The table lists the volume per atom, bulk modulus, maximum zone-centre phonon frequency without LO shift and Young's modulus of 12 crystals that contain gold, all calculated with PBE in the unnamed code.

```
crystal             volume per atom (Å³)  bulk modulus (GPa)  max. phonon at Γ, no LO shift (cm⁻¹)  Young's modulus (GPa)
LaTi2AuO6 (P4/mmm)                  12.0                 185                                 686.3                    168
BaAu2PbO4 (C2/m)                    20.2                  60                                 546.4                     45
InAu3O2 (Pmma)                      20.1                  51                                 519.7                     14
NbAu3Se3S (R3m)                     28.1                  32                                 359.2                     44
TaAu3Se3S (R3m)                     28.4                  31                                 355.6                     42
K2Au2GeSe4 (Fddd)                   29.8                  15                                 268.7                     17
Sc2Nb2AgAu (Cm)                     19.3                 110                                 267.5                    105
Cu3AuSn4 (C2/m)                     20.5                  77                                 205.3                     80
Ni2AuSn (Heusler)                   14.9                 147                                 184.2                     74
CoAuSn8 (C222)                      24.5                  55                                 182.6                     70
Na2Au2GePb (Cm)                     23.7                  42                                 177.0                     41
Y3ScAu4 (Im-3m)                     22.6                  89                                 161.0                     77
```

Taken over the whole table, a higher bulk modulus is mostly found together with a higher Young's modulus. The tendency does not hold for TaAu3Se3S and InAu3O2. Of the two, TaAu3Se3S has the higher Young's modulus (42 GPa against 14 GPa), while its bulk modulus is lower: 31 GPa against 51 GPa. At 168 GPa, the Young's modulus of LaTi2AuO6 is the highest in the set. That of InAu3O2, 14 GPa, is the lowest.